### Crystals that contain chlorine: effective hole mass and minimum direct gap

Here are effective hole mass and minimum direct gap of 8 crystals that contain chlorine. Every number comes from an LDA calculation in GPAW 26.7.0. Before these calculations, all crystal structures were relaxed with PBE+D3(BJ).

```
crystal   structure  hole mass (mₑ)  minimum direct gap (eV)
LiYNCl          R3m             1.7                    3.372
AlGaCl6          C2             1.6                    3.594
Br2Cl3F3         Cm             3.0                    1.576
SiPCl          Ima2             1.0                    1.503
CdCl2          Ibam             1.1                    2.787
BeCl2          Ibam             3.1                    6.430
Ag4I3Cl        P3m1             0.6                    0.853
Mg2ZnCl6       C2/m             1.5                    4.548
```

Minimum direct gap tends to follow effective hole mass: the entries with a larger effective hole mass mostly show a larger minimum direct gap. Br2Cl3F3 goes against this: its effective hole mass is larger than that of Mg2ZnCl6 (3.0 mₑ against 1.5 mₑ), yet its minimum direct gap is smaller (1.576 eV against 4.548 eV). Of all entries, BeCl2 has the largest minimum direct gap, at 6.430 eV. Ag4I3Cl has the smallest, at 0.853 eV.